Calculations with PBE in VASP give the ionisation energy, band gap, electron affinity and surface energy for the 12 films that contain lead in the table below.

```
crystal             crystal structure    film  ionisation energy (eV)  band gap (eV)  electron affinity (eV)  surface energy (J/m²)
WPbO4(001)                     I4_1/a   6.1 Å                   7.349            3.6                    3.75                   0.21
PbSeO3(001)                    P2_1/m   6.4 Å                   5.979            3.7                    2.26                   0.08
SrZrTiPbO6(100)                   I-4  11.4 Å                   5.856            2.6                    3.30                   0.88
MgBe2Pb2S5(100)                  C2/m   6.4 Å                   5.359            0.8                    4.59                   0.09
Pb2O3(010)                     P2_1/c  11.5 Å                   5.034            0.9                    4.15                   0.52
SnPbTe3(11-20)                    R3m   6.5 Å                   4.733            0.3                    4.40                   0.22
Pb3Te2Se(10-10)                 P-3m1   7.9 Å                   4.673            0.6                    4.05                   0.31
Sn2Pb3Se3S2(11-20)               R-3m   8.6 Å                   4.568            1.0                    3.53                   0.19
Pb2TeS(110)                    P4/mmm   9.5 Å                   4.394            0.3                    4.07                   0.16
SnPb4Se3S2(11-20)                R-3m   6.5 Å                   4.089            0.2                    3.93                   0.46
Si3Pb2C5(100)                      C2  11.2 Å                   3.994            0.9                    3.09                   1.28
SiPbC2(11-20)                  P6_3mc   6.8 Å                   3.686            0.5                    3.21                   0.17
```

There is a tendency for the ionisation energy and the band gap to rise together: crystals with a higher ionisation energy usually have a larger band gap. SnPbTe3(11-20) and Si3Pb2C5(100) go against the tendency. Although the ionisation energy of SnPbTe3(11-20) is higher (4.733 eV versus 3.994 eV), its band gap is smaller than that of Si3Pb2C5(100) (0.3 eV versus 0.9 eV). The mean ionisation energy is 6.054 eV for the 4 crystals that contain oxygen and 4.437 eV for all the others.